Calculated data: distance to the site's neighbours and maximum atomic spin moment of 9 point defects in crystals that contain gallium. Method: PBE. Program: VASP.

```
crystal,crystal structure,defect,mean distance to neighbours (Å),max. spin moment of an atom (μB)
GaFeO3,R32,"Si-doped, cell of 40 atoms",1.84,3.94
MnGaCo2,Heusler,"Cd-doped, cell of 32 atoms",2.58,2.85
GaInN2,P-4m2,"Co-doped, −2% biaxial strain in the (001) plane, cell of 32 atoms",1.96,2.63
Mn6Ga2CN,P4/mmm,8.33% Cu,1.97,1.84
AlGaB4N6,P3m1,"Pb-doped, cell of 48 atoms",2.10,0.30
La2AlGaO6,R-3,"Pb-doped, cell of 40 atoms",2.26,0.28
Al3GaO6,R-3,"Pb-doped, cell of 40 atoms",2.27,0.28
GaNi3,Cu3Au type,"Bi-doped, cell of 32 atoms",2.65,0.27
V3Ga,Pm-3n,"Cd-doped, cell of 32 atoms",2.78,0.00
```

Distance to the site's neighbours and maximum atomic spin moment tend to move in opposite directions. Where the distance to the site's neighbours is larger, the maximum atomic spin moment is mostly smaller. Compare Cd-doped MnGaCo2 with Pb-doped AlGaB4N6. Cd-doped MnGaCo2 has the larger distance to the site's neighbours (2.58 Å against 2.10 Å), but its maximum atomic spin moment is larger (2.85 μB against 0.30 μB). The mean distance to the site's neighbours is 2.01 Å over the 3 crystals that contain nitrogen. Over the others it is 2.40 Å.